Summary of distance to the site's neighbours and change in volume per atom across point defects in crystals that contain gold

Below are 8 point defects in crystals that contain gold with their distance to the site's neighbours and change in volume per atom. All values were calculated with PET-OMat-S+D3(BJ) in UPET.

```
crystal     crystal structure                                                               defect  mean distance to neighbours (Å)  change in volume (%)
BaAu2SnS4              C222_1                                           Pb-doped, cell of 32 atoms                           2.5943                   0.3
RbAuO                  I4/mmm                                                              8.33% F                           2.5145                   1.6
CsAuTe                   Pmma  As-doped, −2.4% biaxial strain in the (001) plane, cell of 24 atoms                           2.4541                  -0.8
AuBr                 P4_2/ncm                    6.25% Cd, +1.2% biaxial strain in the (001) plane                           2.6329                   0.9
LaAuO2               P6_3/mmc                                           Pb-doped, cell of 32 atoms                           2.5312                   0.6
Au2P3                    C2/m                                                             5.56% Te                           2.5781                   3.1
Ba2AgAuBi2              P-6m2                                           Mg-doped, cell of 24 atoms                           2.9356                  -0.3
RbAu                CsCl type                                           Hg-doped, cell of 32 atoms                           3.6632                   1.0
```

The change in volume per atom does not follow the distance to the site's neighbours in any clear way in this set. Compare Pb-doped BaAu2SnS4 and Au2P3 with 5.56% Te: nearly equal in distance to the site's neighbours (2.5943 Å, 2.5781 Å), yet clearly apart in change in volume per atom (0.3 %, 3.1 %).